The table below gives calculated band gaps for 11 crystals that contain zirconium, obtained with LAK as implemented in VASP. Structures were taken as relaxed with PBEsol prior to the calculations reported here. The column giving mean atomic mass is obtained from each formula and is not an outcome of the calculations.

```
crystal     structure  band gap (eV)  mean atomic mass (u)
Zr5C2O3          R-3m          0.000                    53
ZrHfTi4N6          C2          0.000                    45
Zr2Ta2PC2N     P4/mmm          0.000                    77
ZrHfCo4Si4       Cmmm          0.000                    62
Ba2ZrTiSe6      P-3m1          0.000                    89
ZrHfSe4            Pc          0.791                    98
BaSrZrTiO6     P4_2/m          3.084                    46
Zr2HfSiO8        P2/m          3.289                    43
ZrHfO4           R-3m          4.156                    56
Sr2ZrHfO6      P4/mmm          4.224                    54
ZrHfO4         I4_1/a          5.044                    56
```

Across these entries, band gap does not follow mean atomic mass in any obvious way. Of the crystals in the table, 6 contain oxygen. Their mean band gap is 3.300 eV, whereas the others average 0.158 eV. Although their mean atomic mass is almost identical, 53 u for Zr5C2O3 and 54 u for Sr2ZrHfO6, the two differ markedly in band gap: 0.000 eV against 4.224 eV.